## Computed Fermi velocity, density of states near the Fermi level and mean nearest-neighbour distance for crystals that contain lanthanum

We calculated the Fermi velocity, density of states near the Fermi level and mean nearest-neighbour distance of 8 crystals that contain lanthanum with r2SCAN, using VASP, and list them in the following table.

| crystal | mean Fermi velocity (×10⁵ m/s) | DOS within 0.2 eV of the Fermi level (states/eV per atom) | mean nearest-neighbour distance (Å) |
|---|---|---|---|
| ThLa (CsCl type) | 3.573 | 2.134 | 3.54 |
| LaMg (CsCl type) | 3.471 | 1.016 | 3.45 |
| LaTe (rock salt) | 6.702 | 0.675 | 3.25 |
| LaBe (CsCl type) | 4.627 | 0.861 | 3.13 |
| LaLuBiP (R3m) | 5.407 | 0.155 | 2.96 |
| LaPd2 (P6/mmm) | 4.584 | 0.554 | 2.82 |
| LaSi2 (I4/mmm) | 7.734 | 0.373 | 2.47 |
| LaB2 (I4/mmm) | 5.580 | 0.517 | 1.93 |

Crystals with a higher density of states near the Fermi level tend to have a larger mean nearest-neighbour distance as well. The trend does not hold for LaB2 and LaLuBiP, among others: LaB2 has the higher density of states near the Fermi level of the two (0.517 states/eV per atom against 0.155 states/eV per atom) but a smaller mean nearest-neighbour distance (1.93 Å against 2.96 Å).